## Selected films with (11-20) faces that contain selenium and their calculated density of states near the Fermi level and surface energy

The table below lists the density of states near the Fermi level and surface energy of 6 films with (11-20) faces that contain selenium. All values were calculated with r2SCAN in GPAW.

```
crystal	crystal structure	film	DOS within 0.2 eV of the Fermi level (states/eV per atom)	surface energy (J/m²)
HfSe(11-20)	WC type	3.5 Å	1.16	1.2
Cd2SeS(11-20)	R-3m	5.9 Å	0.27	0.8
NiTeSe(11-20)	P3m1	5.6 Å	0.72	0.7
PdTeSe(11-20)	P3m1	9.8 Å	0.25	0.6
InAgSe2(11-20)	R-3m	9.9 Å	0.14	0.6
In2TeSe(11-20)	R-3m	8.5 Å	0.17	0.3
```

Among the crystals in the table, HfSe(11-20) has the highest density of states near the Fermi level, at 1.16 states/eV per atom, and InAgSe2(11-20) has the lowest density of states near the Fermi level, at 0.14 states/eV per atom. A higher density of states near the Fermi level is, for the most part, accompanied by a higher surface energy. NiTeSe(11-20) and Cd2SeS(11-20) do not follow the tendency. The density of states near the Fermi level is 0.72 states/eV per atom for NiTeSe(11-20) and 0.27 states/eV per atom for Cd2SeS(11-20), so higher for NiTeSe(11-20), while the surface energy of NiTeSe(11-20) (0.7 J/m²) is lower than that of Cd2SeS(11-20) (0.8 J/m²).